**Properties of crystals with the half-Heusler structure: minimum optical phonon frequency and elastic constant C11**

The following entries cover 10 crystals with the half-Heusler structure. Their minimum optical phonon frequency and elastic constant C11 are calculated values, obtained with PET-OMAD-S in UPET.

```json
[
  {"crystal": "LiCdN", "min. optical phonon at Γ (cm⁻¹)": 294.8, "C11 (GPa)": 193.61},
  {"crystal": "YZnPb", "min. optical phonon at Γ (cm⁻¹)": 112.2, "C11 (GPa)": 81.59},
  {"crystal": "ZrPdSi", "min. optical phonon at Γ (cm⁻¹)": 225.0, "C11 (GPa)": 193.94},
  {"crystal": "MgCuBi", "min. optical phonon at Γ (cm⁻¹)": 139.1, "C11 (GPa)": 93.12},
  {"crystal": "ZrPdGe", "min. optical phonon at Γ (cm⁻¹)": 183.4, "C11 (GPa)": 169.66},
  {"crystal": "ZrPtGe", "min. optical phonon at Γ (cm⁻¹)": 177.4, "C11 (GPa)": 206.97},
  {"crystal": "MgAgSb", "min. optical phonon at Γ (cm⁻¹)": 132.2, "C11 (GPa)": 69.17},
  {"crystal": "ZrIrSb", "min. optical phonon at Γ (cm⁻¹)": 161.7, "C11 (GPa)": 238.60},
  {"crystal": "InCuGe", "min. optical phonon at Γ (cm⁻¹)": 49.0, "C11 (GPa)": 63.83},
  {"crystal": "ZrPdSn", "min. optical phonon at Γ (cm⁻¹)": 172.5, "C11 (GPa)": 181.72}
]
```

At one end of the range stands LiCdN, with a minimum optical phonon frequency of 294.8 cm⁻¹. At the other stands InCuGe, with 49.0 cm⁻¹. As a rule, though not without exceptions, the crystals whose elastic constant C11 is higher also have the higher minimum optical phonon frequency.

The tendency does not hold for ZrIrSb and LiCdN. With an elastic constant C11 of 238.60 GPa, ZrIrSb exceeds LiCdN (193.61 GPa), while its minimum optical phonon frequency of 161.7 cm⁻¹ is lower than the 294.8 cm⁻¹ of LiCdN. The minimum optical phonon frequency decreases steadily along the series ZrPdSi 225.0 cm⁻¹, ZrPdGe 183.4 cm⁻¹, ZrPdSn 172.5 cm⁻¹, in which one element is replaced by the next below it in its group.